Calculated outward shift of the neighbours, maximum shift of a host atom, density of states near the Fermi level and defect formation energy of nitrogen vacancies in crystals that contain nitrogen

For 6 nitrogen vacancies in crystals that contain nitrogen, the table gives the outward shift of the neighbours, maximum shift of a host atom, density of states near the Fermi level and defect formation energy obtained from PBE calculations in VASP.

| crystal | crystal structure | defect | mean outward shift of neighbours (Å) | max. shift of a host atom (Å) | DOS within 0.4 eV of the Fermi level (states/eV per atom) | defect formation energy (eV) |
|---|---|---|---|---|---|---|
| W3MoN4 | Cm | N vacancy (next to 6 W), cell of 23 atoms | -0.03 | 0.0 | 0.45 | -0.2 |
| TaNbN2 | Pmma | N vacancy (next to 2 Nb and 4 Ta), cell of 31 atoms | -0.01 | 0.0 | 0.27 | 2.6 |
| MgHg2N2 | P-3m1 | N vacancy, cell of 34 atoms | 0.01 | 0.2 | 0.43 | -3.2 |
| ZrHf3N4 | P4/mmm | N vacancy (next to 5 Hf and 1 Zr), cell of 31 atoms | 0.01 | 0.0 | 0.32 | 3.1 |
| Hf2CN | P4/mmm | N vacancy, cell of 31 atoms | 0.08 | 0.1 | 0.23 | 3.6 |
| TiN | I4/mmm | N vacancy, +3% biaxial strain in the (001) plane, cell of 31 atoms | 0.12 | 0.1 | 0.46 | -1.0 |

Among these crystals, the N vacancy in TiN has the highest density of states near the Fermi level, at 0.46 states/eV per atom, while the N vacancy in Hf2CN has the lowest, at 0.23 states/eV per atom. Crystals with a higher defect formation energy mostly have a lower density of states near the Fermi level. Compare the N vacancy in W3MoN4 and the N vacancy in MgHg2N2. Although the defect formation energy of the N vacancy in W3MoN4 is higher (-0.2 eV against -3.2 eV), its density of states near the Fermi level (0.45 states/eV per atom) is higher than the 0.43 states/eV per atom of the N vacancy in MgHg2N2. The defects are neutral, and their energies are for atoms exchanged with the pure elements.